### Table: effective electron mass and band gap for crystals that contain barium

I calculated the effective electron mass and band gap of 8 crystals that contain barium with WC in FLEUR. The results are in the table. The geometries come from a prior relaxation with PBEsol. The mean atomic masses are taken from the formulas and were not calculated.

\begin{tabular}{lrrrr}
\hline
crystal & structure & electron mass (mₑ) & mean atomic mass (u) & band gap (eV) \\
\hline
BaPb3Se2S2 & R-3m & 0.190 & 123 & 0.709 \\
BaCuTeF & P4/nmm & 0.327 & 87 & 0.844 \\
BaTe & rock salt & 0.354 & 132 & 1.462 \\
Ba3PbSe4 & Pm-3m & 0.184 & 117 & 1.538 \\
BaAgTeF & P4/nmm & 0.251 & 98 & 1.558 \\
BaSrTi2O6 & Amm2 & 0.568 & 42 & 1.838 \\
BaO2 & I4/mmm & 0.564 & 56 & 2.120 \\
Ba2TaAlO6 & Fm-3m & 0.842 & 58 & 3.670 \\
\hline
\end{tabular}

There is a tendency for the band gap to be larger in crystals whose effective electron mass is larger. Not every pair follows the tendency. BaCuTeF has a larger effective electron mass than Ba3PbSe4 (0.327 mₑ against 0.184 mₑ), yet its band gap of 0.844 eV is smaller than the 1.538 eV of Ba3PbSe4. Split the table by whether the crystals contain oxygen: the 3 that do average 2.543 eV in band gap, the others 1.222 eV.